**Calculated bulk modulus, elastic constant C44 and Young's modulus of crystals of space group P-3m1**

The calculations covered 20 crystals of space group P-3m1. They were done in MACE with MACE-MPA-0. The table records the bulk modulus, elastic constant C44 and Young's modulus for each.

| crystal | bulk modulus (GPa) | C44 (GPa) | Young's modulus (GPa) |
|---|---|---|---|
| Cs2GaAgCl6 | 11 | 1.6 | 10.73 |
| In2Au2Sn | 46 | 8.1 | 19.58 |
| NiSn2 | 68 | 8.2 | 25.31 |
| MgCdTe2 | 49 | 10.0 | 38.03 |
| MgCdS2 | 75 | 12.7 | 60.73 |
| ScIn2Cu3O6 | 117 | 15.8 | 94.02 |
| GaIn2Cu3O6 | 123 | 23.1 | 107.36 |
| CdCu2SiO4 | 114 | 26.3 | 84.05 |
| Zn3Te2Se | 55 | 26.7 | 64.73 |
| NaLiFe4O6 | 130 | 32.3 | 122.24 |
| Pb3SeS2 | 47 | 34.5 | 60.94 |
| AuRhSn2 | 100 | 36.2 | 77.99 |
| Ba3Nb2PbO9 | 94 | 41.8 | 115.94 |
| LuY2N3 | 160 | 120.8 | 295.05 |
| ZrMoN2 | 274 | 124.0 | 291.16 |
| Zr2NbO6 | 249 | 148.6 | 232.76 |
| Zr2HfN3 | 259 | 152.1 | 332.47 |
| Hf2NbO6 | 272 | 166.7 | 269.96 |
| CrFeP2 | 147 | 192.4 | 160.17 |
| Ti3C2N | 281 | 210.6 | 485.15 |

Young's modulus and elastic constant C44 tended to rise together. A higher Young's modulus usually came with a higher elastic constant C44. The tendency failed for ScIn2Cu3O6 and Pb3SeS2. ScIn2Cu3O6 had a higher Young's modulus (94.02 GPa against 60.94 GPa). But its elastic constant C44 of 15.8 GPa was lower than the 34.5 GPa of Pb3SeS2. The elastic constant C44 was highest for Ti3C2N (210.6 GPa) and lowest for Cs2GaAgCl6 (1.6 GPa).

Whether each crystal can be made was not settled by these calculations. Some are paper crystals only.